The table lists the substitution energy, change in volume per atom and distance to the site's neighbours of 13 point defects in crystals that contain silicon, calculated with PET-OMat-S in UPET.

```
crystal,crystal structure,defect,substitution energy (eV),change in volume (%),mean distance to neighbours (Å)
WSi2,I4/mmm,"Li-doped, cell of 27 atoms",1.098,0.101,2.6481
SiC,zinc blende,"N-doped, cell of 54 atoms",-1.405,-0.548,1.9210
SiGe,Cm,"Mn-doped, cell of 30 atoms",1.754,0.441,2.4270
Ta2NbSi6,C222,"Hf-doped, cell of 36 atoms",0.389,0.779,2.7534
WSiC2,R3m,"Cr-doped, cell of 28 atoms",-0.176,-1.100,1.9829
SiGe2,Pmn2_1,"Ga-doped, cell of 24 atoms",0.260,0.149,2.4466
SiGe9,I-4m2,"P-doped, cell of 30 atoms",0.203,-0.403,2.4492
TiVSi4,Amm2,"Zr-doped, cell of 36 atoms",0.067,1.560,2.7229
PtSi,Pnma,"Ga-doped, cell of 32 atoms",2.479,0.812,2.7224
Si3N4,P31c,"Pd-doped, cell of 28 atoms",7.805,2.954,1.9981
HgSiN2,R3m,"Ge-doped, cell of 28 atoms",1.613,1.668,1.7574
SiO2,R32,"Ga-doped, cell of 27 atoms",5.246,3.733,1.8433
Si2GeC,Pmm2,"B-doped, cell of 32 atoms",-0.631,-3.148,2.0495
```

The values show no systematic dependence of the change in volume per atom on the distance to the site's neighbours. Among the crystals, the 3 that contain carbon average 1.9845 Å in distance to the site's neighbours, against 2.3768 Å for the remainder.